### Table of crystals that contain palladium with density, Poisson's ratio and transverse speed of sound

The table below lists the density, Poisson's ratio and transverse speed of sound of 19 crystals that contain palladium, all calculated with PET-OMat-S in UPET 0.3.1.

```json
[
  {"crystal": "Fe4Co3Pd", "structure": "Cmmm", "density (g/cm³)": 8.67, "Poisson's ratio": 0.37, "transverse speed of sound (km/s)": 2.370},
  {"crystal": "CoPd2Si6", "structure": "Immm", "density (g/cm³)": 5.44, "Poisson's ratio": 0.43, "transverse speed of sound (km/s)": 1.836},
  {"crystal": "Al7Pd3", "structure": "Im-3m", "density (g/cm³)": 4.99, "Poisson's ratio": 0.33, "transverse speed of sound (km/s)": 2.878},
  {"crystal": "NiPdRu2Si8", "structure": "P2/m", "density (g/cm³)": 5.46, "Poisson's ratio": 0.39, "transverse speed of sound (km/s)": 2.543},
  {"crystal": "CoPdGe2", "structure": "Pmc2_1", "density (g/cm³)": 8.70, "Poisson's ratio": 0.33, "transverse speed of sound (km/s)": 2.494},
  {"crystal": "Na4PdPt", "structure": "R-3m", "density (g/cm³)": 4.03, "Poisson's ratio": 0.34, "transverse speed of sound (km/s)": 1.363},
  {"crystal": "Al2Ni5Pd", "structure": "I4/mmm", "density (g/cm³)": 7.91, "Poisson's ratio": 0.32, "transverse speed of sound (km/s)": 3.061},
  {"crystal": "Sr2Au3PdGe4", "structure": "Ibam", "density (g/cm³)": 8.90, "Poisson's ratio": 0.35, "transverse speed of sound (km/s)": 1.578},
  {"crystal": "SrPdPt", "structure": "P-4m2", "density (g/cm³)": 10.47, "Poisson's ratio": 0.32, "transverse speed of sound (km/s)": 1.923},
  {"crystal": "Fe3Ni5PdPt3", "structure": "Pm", "density (g/cm³)": 12.43, "Poisson's ratio": 0.27, "transverse speed of sound (km/s)": 2.571},
  {"crystal": "Ni2PdPt", "structure": "R3m", "density (g/cm³)": 13.01, "Poisson's ratio": 0.32, "transverse speed of sound (km/s)": 2.463},
  {"crystal": "Pd3Pt3Si2Ge", "structure": "Pm", "density (g/cm³)": 12.71, "Poisson's ratio": 0.37, "transverse speed of sound (km/s)": 2.002},
  {"crystal": "NiPdRuSi6", "structure": "Imm2", "density (g/cm³)": 5.41, "Poisson's ratio": 0.43, "transverse speed of sound (km/s)": 2.047},
  {"crystal": "PdPtSi2", "structure": "P2_1/m", "density (g/cm³)": 9.76, "Poisson's ratio": 0.32, "transverse speed of sound (km/s)": 2.575},
  {"crystal": "ZnPd4Pb", "structure": "P-6m2", "density (g/cm³)": 11.51, "Poisson's ratio": 0.42, "transverse speed of sound (km/s)": 1.359},
  {"crystal": "ThAl8Pd4", "structure": "I4/mmm", "density (g/cm³)": 6.68, "Poisson's ratio": 0.27, "transverse speed of sound (km/s)": 3.109},
  {"crystal": "MnNiPd2", "structure": "Pmm2", "density (g/cm³)": 9.73, "Poisson's ratio": 0.34, "transverse speed of sound (km/s)": 2.307},
  {"crystal": "MnCo2Ni4Pd", "structure": "P-4m2", "density (g/cm³)": 9.19, "Poisson's ratio": 0.28, "transverse speed of sound (km/s)": 2.961},
  {"crystal": "Pd3PtSi2Ge2", "structure": "Cmc2_1", "density (g/cm³)": 9.33, "Poisson's ratio": 0.34, "transverse speed of sound (km/s)": 2.335}
]
```

- If you sort by transverse speed of sound, ThAl8Pd4 comes out on top with 3.109 km/s and ZnPd4Pb at the bottom with 1.359 km/s.
- As a rough rule, crystals with a higher Poisson's ratio here tend to have a lower transverse speed of sound, though not in every case.
- NiPdRu2Si8 and SrPdPt go against the trend. The Poisson's ratio is higher for NiPdRu2Si8 (0.39 versus 0.32), but the transverse speed of sound of NiPdRu2Si8 (2.543 km/s) is higher than that of SrPdPt (1.923 km/s).
- The 3 crystals that contain aluminium have a mean transverse speed of sound of 3.016 km/s, and the rest have a mean of 2.170 km/s.